Below you'll find surface energy and mean nearest-neighbour distance for 10 films that contain niobium. These are calculated values. I used GPAW with PBE.

```
crystal,crystal structure,film,surface energy (J/m²),mean nearest-neighbour distance (Å)
TaNb3O8(010),Cmmm,10.5 Å,0.88,1.97
NbGaC2(10-10),P6_3mc,11.9 Å,1.64,1.99
HfNbC2(11-20),R-3m,8.0 Å,3.25,2.17
ZrNbSiB(11-20),R3m,5.1 Å,2.32,2.36
LiNbS2(11-20),P6_3/mmc,5.1 Å,1.30,2.41
NbVP2(010),Imm2,8.2 Å,2.63,2.42
TiNbSi4(110),F222,8.4 Å,2.35,2.51
ScNbSi2(100),Pmn2_1,5.5 Å,1.74,2.52
Ta2NbGe6(001),C222,13.6 Å,1.75,2.62
NbGe2(0001),P6_222,4.5 Å,1.58,2.64
```

The mean nearest-neighbour distance ranges from 1.97 Å for TaNb3O8(010) to 2.64 Å for NbGe2(0001). In this set, surface energy and mean nearest-neighbour distance look unrelated. LiNbS2(11-20) and NbVP2(010) have nearly the same mean nearest-neighbour distance, 2.41 Å and 2.42 Å. Their surface energies differ clearly: 1.30 J/m² against 2.63 J/m².